Each row gives one of 13 crystals of space group R-3. The columns hold the bulk modulus, maximum atomic spin moment and elastic constant C33, as calculated with PBE in the unnamed code.

| crystal | bulk modulus (GPa) | max. spin moment of an atom (μB) | C33 (GPa) |
|---|---|---|---|
| MnNiO3 | 191.5 | 2.25 | 283 |
| MnCoO3 | 183.7 | 2.34 | 276 |
| TiNiO3 | 180.4 | 1.52 | 252 |
| MgCoO3 | 168.1 | 0.68 | 253 |
| MgMnO3 | 165.7 | 2.45 | 264 |
| HfNiO3 | 160.0 | 1.57 | 219 |
| TiMnO3 | 158.7 | 3.95 | 217 |
| HfFeO3 | 158.6 | 3.41 | 192 |
| HfCoO3 | 157.7 | 2.49 | 211 |
| MgCuO3 | 144.9 | 0.42 | 206 |
| VMnB2O6 | 140.1 | 3.88 | 188 |
| La2FeBiO6 | 102.8 | 3.77 | 144 |
| MnPtF6 | 23.6 | 3.90 | 63 |

MnNiO3 has the highest bulk modulus in the table, at 191.5 GPa. MnPtF6 has the lowest, at 23.6 GPa. The bulk modulus and the elastic constant C33 tend to rise together. Some crystals do not follow this. Compare TiNiO3 with MgMnO3. The bulk modulus of TiNiO3 is higher, at 180.4 GPa versus 165.7 GPa. Its elastic constant C33, at 252 GPa versus 264 GPa, is lower all the same.